This table covers 11 films that contain ruthenium. It gives their net spin moment per atom and surface energy, calculated with PBEsol. The program was VASP.

| crystal | crystal structure | film | net moment per atom (μB) | surface energy (J/m²) |
|---|---|---|---|---|
| Fe2NiRu(110) | P4/mmm | 4.2 Å | 1.43 | 2.37 |
| Co2Ru(001) | C2/m | 11.4 Å | 1.12 | 3.79 |
| Co2Rh2Ru(110) | I4/mmm | 7.5 Å | 0.71 | 2.87 |
| AlCoRu(001) | Cmcm | 10.6 Å | 0.68 | 2.10 |
| AlCoNiRu(110) | F-43m | 8.1 Å | 0.53 | 2.30 |
| CoRu3(100) | Imm2 | 4.0 Å | 0.43 | 3.38 |
| CaRuO3(100) | Pnma | 8.3 Å | 0.32 | 1.40 |
| Ni2Cu2Ru(001) | C2/m | 4.1 Å | 0.29 | 2.15 |
| Al4Co3Ni2Ru3(100) | P2/m | 12.1 Å | 0.24 | 2.35 |
| CuRu3(111) | Cu3Au type | 6.5 Å | 0.22 | 2.10 |
| TiRuO4(010) | Cmmm | 9.9 Å | 0.18 | 0.75 |

Co2Ru(001) has the highest surface energy in the table, 3.79 J/m². TiRuO4(010) has the lowest surface energy, 0.75 J/m². There is a positive tendency. Where the surface energy is higher, the net spin moment per atom is mostly larger too. An exception: Al4Co3Ni2Ru3(100) has a higher surface energy than AlCoRu(001) (2.35 J/m² against 2.10 J/m²). Its net spin moment per atom is smaller all the same (0.24 μB against 0.68 μB). The tendency also fails for CoRu3(100) compared with Fe2NiRu(110). CoRu3(100) has the higher surface energy (3.38 J/m² against 2.37 J/m²). Its net spin moment per atom is nevertheless smaller (0.43 μB against 1.43 μB). A close surface energy does not imply a close net spin moment per atom. For Fe2NiRu(110) the values are 2.37 J/m² and 1.43 μB. For Al4Co3Ni2Ru3(100) they are 2.35 J/m² and 0.24 μB. For the 6 crystals that contain cobalt, the surface energy averages 2.80 J/m². The remaining crystals average 1.75 J/m².